**Computed values: electron affinity and maximum atomic spin moment of single layers that contain iodine**

Here we look at 6 single layers that contain iodine. For each one, the table gives the electron affinity and maximum atomic spin moment as calculated with PBE using VASP.

| crystal | electron affinity (eV) | max. spin moment of an atom (μB) |
|---|---|---|
| VIBrO | 5.015 | 1.068 |
| NiI2 | 4.896 | 1.244 |
| CrIO | 4.540 | 2.919 |
| CrI2Cl | 4.652 | 2.976 |
| CrI3 | 4.495 | 3.009 |
| MnI2 | 4.329 | 4.377 |

Looking down the column, MnI2 has the largest maximum atomic spin moment in the table (4.377 μB), while VIBrO has the smallest (1.068 μB). One trend stands out: when the electron affinity is larger, the maximum atomic spin moment is in most cases smaller. Looking closely, CrI2Cl and CrIO do not fit the pattern. The electron affinity is 4.652 eV for CrI2Cl and 4.540 eV for CrIO, while the maximum atomic spin moment is 2.976 μB for CrI2Cl and 2.919 μB for CrIO, so the maximum atomic spin moment of CrI2Cl is larger.